Calculations with r2SCAN in VASP 6.6.1 yield the work function, mean nearest-neighbour distance and density of states near the Fermi level of the 10 films that contain hafnium in the table.

\begin{tabular}{lrrrrr}
\hline
crystal & crystal structure & film & work function (eV) & mean nearest-neighbour distance (Å) & DOS within 0.2 eV of the Fermi level (states/eV per atom) \\
\hline
Hf3Ti2C5(010) & Immm & 6.8 Å & 4.0 & 2.206 & 0.15 \\
HfRu(110) & CsCl type & 13.6 Å & 4.3 & 2.733 & 0.50 \\
HfReSi(10-10) & P-62m & 6.0 Å & 4.3 & 2.546 & 0.58 \\
HfTi3N2(010) & Amm2 & 3.5 Å & 3.8 & 2.053 & 0.83 \\
HfNi2Sb(10-10) & P6\_3/mmc & 10.8 Å & 3.8 & 2.483 & 0.65 \\
HfNiGe2(100) & Pmn2\_1 & 7.8 Å & 4.3 & 2.457 & 0.52 \\
Hf4CN(010) & Cmmm & 11.3 Å & 3.5 & 2.221 & 0.64 \\
HfMo2Si6(001) & C222 & 13.0 Å & 4.2 & 2.524 & 0.36 \\
HfNbC2(110) & P4/mmm & 6.8 Å & 3.3 & 2.218 & 0.25 \\
HfWO4(010) & Cmmm & 13.9 Å & 3.2 & 1.995 & 0.59 \\
\hline
\end{tabular}

At the extremes of mean nearest-neighbour distance stand HfRu(110) with 2.733 Å and HfWO4(010) with 1.995 Å. Where the mean nearest-neighbour distance is larger, the work function is mostly larger too. A counterexample is Hf4CN(010), whose mean nearest-neighbour distance of 2.221 Å is larger than the 2.206 Å of Hf3Ti2C5(010), while its work function, 3.5 eV, is smaller than the 4.0 eV found for Hf3Ti2C5(010).